Calculated elastic constant C12 and Grüneisen parameter of crystals of space group I-4 that contain oxygen

The table below lists the elastic constant C12 and Grüneisen parameter of 9 crystals of space group I-4 that contain oxygen, all calculated at the PET-OMAD-S level with UPET 0.3.1.

| crystal | C12 (GPa) | Grüneisen parameter at 300 K |
|---|---|---|
| BNO4 | −7 | 0.8 |
| BeSO4 | −23 | 0.3 |
| SnSiO4 | −5 | 0.2 |
| Ba2WMoO8 | 55 | 1.2 |
| BAsO4 | −7 | 0.4 |
| CdSO4 | 9 | −0.3 |
| SiGeO4 | −17 | 0.5 |
| BPO4 | −39 | 0.3 |
| AlPO4 | −26 | 0.3 |

No evident connection between the Grüneisen parameter and the elastic constant C12 emerges from these values. The extremes of Grüneisen parameter are found in Ba2WMoO8 (1.2) and CdSO4 (-0.3). No monotonic trend in Grüneisen parameter is seen in the series BNO4 0.8, BPO4 0.3, BAsO4 0.4, although only one element changes, moving down its group.